# Band gaps, calculated for crystals that contain zinc

For 12 crystals that contain zinc, band gaps were calculated with G0W0@PBE in VASP, and the table gives the results. Structures come from an earlier relaxation with PBEsol. Mean atomic mass needs no calculation and is derived from the formula.

```json
[
  {"crystal": "BaZnAsF (P4/nmm)", "mean atomic mass (u)": 74.2, "band gap (eV)": 0.901},
  {"crystal": "ZnPbSe2 (P-4m2)", "mean atomic mass (u)": 107.6, "band gap (eV)": 0.986},
  {"crystal": "KZnAs (P6_3/mmc)", "mean atomic mass (u)": 59.8, "band gap (eV)": 1.072},
  {"crystal": "ZnCd2Se3 (P3m1)", "mean atomic mass (u)": 87.9, "band gap (eV)": 1.369},
  {"crystal": "LiZnAs (half-Heusler)", "mean atomic mass (u)": 49.1, "band gap (eV)": 1.427},
  {"crystal": "Mg2ZnCdO4 (P3m1)", "mean atomic mass (u)": 36.3, "band gap (eV)": 2.092},
  {"crystal": "MgZn2O3 (P3m1)", "mean atomic mass (u)": 33.8, "band gap (eV)": 2.738},
  {"crystal": "MgZnO2 (I-42d)", "mean atomic mass (u)": 30.4, "band gap (eV)": 3.833},
  {"crystal": "Zn3BeS4 (P3m1)", "mean atomic mass (u)": 41.7, "band gap (eV)": 3.936},
  {"crystal": "ZnBeS2 (R3m)", "mean atomic mass (u)": 34.6, "band gap (eV)": 4.040},
  {"crystal": "Zn2BeS3 (P3m1)", "mean atomic mass (u)": 39.3, "band gap (eV)": 4.102},
  {"crystal": "Mg3ZnO4 (Pm-3m)", "mean atomic mass (u)": 25.3, "band gap (eV)": 4.463}
]
```

- As a rule, though not in every case, the crystals with a larger band gap have a lower mean atomic mass.
- The tendency fails for Zn2BeS3 and MgZn2O3: band gap 4.102 eV against 2.738 eV, mean atomic mass 39.3 u against 33.8 u. The crystal with the larger band gap, Zn2BeS3, has the higher mean atomic mass.
- Mean atomic mass values of 41.7 u for Zn3BeS4 and 36.3 u for Mg2ZnCdO4 give another exception: the mean atomic mass of Zn3BeS4 is higher, although its band gap is larger (3.936 eV against 2.092 eV).
- The largest band gap is that of Mg3ZnO4, at 4.463 eV, and the smallest is that of BaZnAsF, at 0.901 eV.